The following table collects the longitudinal speed of sound, formation energy, transverse speed of sound and shear modulus for 13 crystals of space group P2/m. Every entry comes from a calculation with PET-OMat-S in UPET 0.3.1.

| crystal | longitudinal speed of sound (km/s) | formation energy (eV/atom) | transverse speed of sound (km/s) | shear modulus (GPa) |
|---|---|---|---|---|
| HfTi5N6 | 8.2 | -1.7768 | 4.66 | 151 |
| VCrW2N4 | 7.4 | -0.5363 | 4.41 | 226 |
| Al5Co | 6.6 | -0.1221 | 3.47 | 44 |
| Sr3Mg3N4 | 5.7 | -0.5884 | 3.15 | 35 |
| Fe3Co3Ni2 | 5.4 | 0.0031 | 2.73 | 64 |
| TiNb5Co8Ag2 | 5.3 | -0.0389 | 2.42 | 52 |
| Co2CuAg | 4.9 | 0.3256 | 2.44 | 55 |
| CaY2Se4 | 4.1 | -1.9322 | 2.44 | 26 |
| GaAlSb2 | 4.1 | -0.0399 | 2.33 | 25 |
| BaSrMg4Sb4 | 4.0 | -0.7497 | 2.38 | 24 |
| LaAlAu3Si | 3.7 | -0.5616 | 1.87 | 38 |
| In2NiAu | 3.6 | -0.1614 | 1.71 | 29 |
| InCuAu2Sn4 | 2.7 | -0.0730 | 1.04 | 10 |

Of all the crystals listed, Co2CuAg has the highest formation energy, 0.3256 eV/atom, while CaY2Se4 has the lowest, -1.9322 eV/atom. In this set of crystals, knowing the formation energy tells us little about the transverse speed of sound. Splitting the table helps here. The 4 crystals that contain cobalt average 0.0419 eV/atom in formation energy, while the rest average -0.7133 eV/atom.